**Table of mean nearest-neighbour distance, bulk modulus, Debye temperature and Young's modulus, crystals that contain calcium**

Calculated values of mean nearest-neighbour distance, bulk modulus, Debye temperature and Young's modulus follow for 10 crystals that contain calcium. Method: MACE-MPA-0. Program: MACE.

```
crystal             mean nearest-neighbour distance (Å)  bulk modulus (GPa)  elastic Debye temperature (K)  Young's modulus (GPa)
CaSnSe2 (R-3m)                                   3.0137               48.81                         253.22                   64.7
CaMg9FeCo (P-6m2)                                2.7885               34.57                         344.23                   50.6
Ca3GeS (Imma)                                    2.7839               32.03                         243.96                   34.5
Ca3Cu8 (Im-3m)                                   2.6301               61.75                         304.54                   79.4
CaZnCd2O4 (P-42m)                                2.1071               88.89                         268.16                   57.4
SrCa3Zn2N4 (Amm2)                                2.0865               78.43                         419.83                  104.2
CaZnO2 (Cmmm)                                    2.0701               83.21                         276.75                   43.3
CaMgH4 (P2_1/m)                                  2.0441               41.73                         542.33                   58.2
CaMgCr4O8 (F-43m)                                2.0316              147.08                         527.21                  140.1
CaMg2Ni3H9 (P-3m1)                               1.8347               94.05                         552.48                  109.4
```

Crystals with a larger mean nearest-neighbour distance mostly have a lower Debye temperature. The trend fails for CaMg9FeCo and CaZnCd2O4. Of the two, CaMg9FeCo has the larger mean nearest-neighbour distance, at 2.7885 Å against 2.1071 Å. Yet its Debye temperature of 344.23 K is higher than the 268.16 K of CaZnCd2O4. With 2.0701 Å and 2.0441 Å, CaZnO2 and CaMgH4 match in mean nearest-neighbour distance. In Debye temperature they differ, at 276.75 K and 542.33 K. The Debye temperature of CaMg2Ni3H9 is the highest in the set (552.48 K). The Debye temperature of Ca3GeS is the lowest (243.96 K). The 4 crystals that contain magnesium have a mean Debye temperature of 491.56 K. The others average 294.41 K.